**Crystals that contain hafnium: minimum direct gaps**

I calculated the minimum direct gaps of 9 crystals that contain hafnium with LDA (VWN), using FLEUR, and put the results in the table below. All geometries had been relaxed with r2SCAN before I ran these calculations. The mean atomic mass column comes straight from the chemical formula, not from the calculations.

```
crystal     structure  minimum direct gap (eV)  mean atomic mass (u)
HfO2         I4_1/amd                     4.53                 70.16
La2MgHfO6         R-3                     4.33                 57.66
BaSrHfGeO6      F-43m                     4.22                 57.21
ZrHfO4         P4/mmm                     3.21                 55.62
HfSnPb2O6        P4mm                     2.51                 80.76
BaHfAl2O6      P4/mmm                     2.48                 46.58
HfTiO4         I4_1md                     2.48                 48.39
HfTi2Pb3O9      P-3m1                     2.18                 69.32
Hf2GeO6         P-3m1                     2.16                 58.40
```

I get the largest minimum direct gap for HfO2, 4.53 eV, and the smallest minimum direct gap for Hf2GeO6, 2.16 eV. The mean atomic mass tells you little about the minimum direct gap in this table. I don't see a consistent pattern. HfO2 and HfTi2Pb3O9 are a good example that a similar mean atomic mass doesn't mean a similar minimum direct gap. The mean atomic mass values are 70.16 u and 69.32 u, the minimum direct gap values 4.53 eV and 2.18 eV.